Calculated elastic constant C44 and volume per atom of crystals of space group P-4m2

The table lists the elastic constant C44 and volume per atom of 9 crystals of space group P-4m2, calculated with Stillinger-Weber in LAMMPS. No calculation is required for the mean atomic mass, which is fixed by the formula.

```
crystal     C44 (GPa)  volume per atom (Å³)  mean atomic mass (u)
Cd6SeS5            44                  25.3                 76.14
Zn4TeSeS2          41                  23.0                 66.53
Zn6Te3SeS2         38                  24.7                 76.51
Cd4TeSeS2          36                  27.6                 90.04
Hg6SeS5            28                  25.6                120.23
Zn6SeS5            27                  20.3                 52.63
Hg4Se3S            24                  27.4                133.92
HgCdTe2            20                  33.8                142.05
HgZnTe2            18                  30.9                130.29
```

Among the listed crystals, the elastic constant C44 of Cd6SeS5 is highest and that of HgZnTe2 is lowest, with 44 GPa and 18 GPa respectively. A tendency is seen for the mean atomic mass to be lower where the elastic constant C44 is higher. An exception to this tendency is Zn6Te3SeS2: its elastic constant C44 is higher than that of Zn6SeS5 (38 GPa against 27 GPa), yet its mean atomic mass is higher (76.51 u against 52.63 u). When one element is exchanged for the next heavier member of its group, as in Zn6SeS5 27 GPa, Cd6SeS5 44 GPa, Hg6SeS5 28 GPa, the elastic constant C44 increases at some steps and decreases at others.